Crystals that contain boron and their density of states near the Fermi level, formation energy and mean nearest-neighbour distance

This table collects calculated density of states near the Fermi level, formation energy and mean nearest-neighbour distance for 10 crystals that contain boron, obtained with rev-vdW-DF2 as implemented in VASP.

| crystal | structure | DOS within 0.2 eV of the Fermi level (states/eV per atom) | formation energy (eV/atom) | mean nearest-neighbour distance (Å) |
|---|---|---|---|---|
| InB3N4 | Pmm2 | 0.097 | -0.16 | 1.5266 |
| AlBP2 | P3m1 | 0.290 | 0.00 | 2.1570 |
| GaInB2N4 | P3m1 | 0.566 | 0.02 | 1.7836 |
| AlB4Sb2N3 | Cm | 0.105 | 0.04 | 1.6514 |
| AlBAs2 | P3m1 | 0.313 | 0.21 | 2.2735 |
| AlB3Sb2N2 | Pmm2 | 0.109 | 0.32 | 1.6980 |
| GaBSb2N4 | Pmm2 | 0.336 | 0.42 | 1.7631 |
| B2TeC | R3m | 0.209 | 0.73 | 1.7936 |
| SnB4C2 | R3m | 0.166 | 0.77 | 1.7602 |
| B3SbN4 | P-6m2 | 0.300 | 1.07 | 1.7372 |

The mean nearest-neighbour distance ranges from 1.5266 Å for InB3N4 to 2.2735 Å for AlBAs2. Crystals with a higher density of states near the Fermi level mostly have a larger mean nearest-neighbour distance as well. Compared with AlBP2, GaBSb2N4 has the higher density of states near the Fermi level (0.336 states/eV per atom against 0.290 states/eV per atom), but its mean nearest-neighbour distance, 1.7631 Å, is smaller than the 2.1570 Å of AlBP2.